# Data set of crystals of space group Pmm2 that contain iridium with formation energy, lattice parameter a and maximum zone-centre phonon frequency without LO shift

Listed below are the formation energy, lattice parameter a and maximum zone-centre phonon frequency without LO shift of 9 crystals of space group Pmm2 that contain iridium, as calculated with SevenNet-l3i5 in SevenNet 0.13.0.

```
crystal	formation energy (eV/atom)	a (Å)	max. phonon at Γ, no LO shift (cm⁻¹)
Al4Co2NiIr	-0.736	2.9041	356
IrRu11	-0.012	2.7358	233
Al4NiPt2Ir	-0.909	2.8484	363
AgIrW2	0.295	2.7759	227
CuIrW2	0.044	2.7585	223
PtIrW2	-0.299	2.7689	181
Al4NiCu2Ir	-0.559	2.9091	345
Al4NiAg2Ir	-0.487	2.8482	339
Al4NiRh2Ir	-0.973	2.9460	367
```

Across the table, a lower formation energy is mostly found in crystals whose maximum zone-centre phonon frequency without LO shift is higher. Against this tendency, AgIrW2 has a higher maximum zone-centre phonon frequency without LO shift than PtIrW2 (227 cm⁻¹ against 181 cm⁻¹) but a higher formation energy (0.295 eV/atom against −0.299 eV/atom). Of the entries, 5 contain nickel. Their mean maximum zone-centre phonon frequency without LO shift is 354 cm⁻¹, while the remaining crystals average 216 cm⁻¹. The highest maximum zone-centre phonon frequency without LO shift in the table belongs to Al4NiRh2Ir, at 367 cm⁻¹, and the lowest to PtIrW2, at 181 cm⁻¹.